### Calculated formation energy and estimated Vickers hardness of crystals of space group P-42m

The formation energy and estimated Vickers hardness below were calculated for 11 crystals of space group P-42m with PBEsol, using VASP 6.6.1.

| crystal | formation energy (eV/atom) | estimated Vickers hardness (GPa) |
|---|---|---|
| AlGaIn2Sb4 | −0.081 | 4 |
| In4SbAs2P | −0.141 | 4 |
| AlGa2InSb4 | −0.092 | 4 |
| In4AsPN2 | 0.064 | 5 |
| AlGaIn2As4 | −0.267 | 5 |
| Al4SbAs2P | −0.349 | 6 |
| Ga4SbAs2P | −0.250 | 6 |
| Al2GaBAs4 | −0.176 | 7 |
| AlGa2BN4 | −0.835 | 21 |
| AlGaB2N4 | −0.896 | 27 |
| B4AsPN2 | −0.179 | 29 |

A higher formation energy tends to go with a lower estimated Vickers hardness. Al2GaBAs4 and AlGaIn2As4 break the pattern. The formation energy of Al2GaBAs4 is higher (−0.176 eV/atom against −0.267 eV/atom), but its estimated Vickers hardness is higher (7 GPa against 5 GPa). The tendency also fails for B4AsPN2 and Al4SbAs2P. Although the formation energy of B4AsPN2 is higher (−0.179 eV/atom against −0.349 eV/atom), its estimated Vickers hardness is higher (29 GPa against 6 GPa).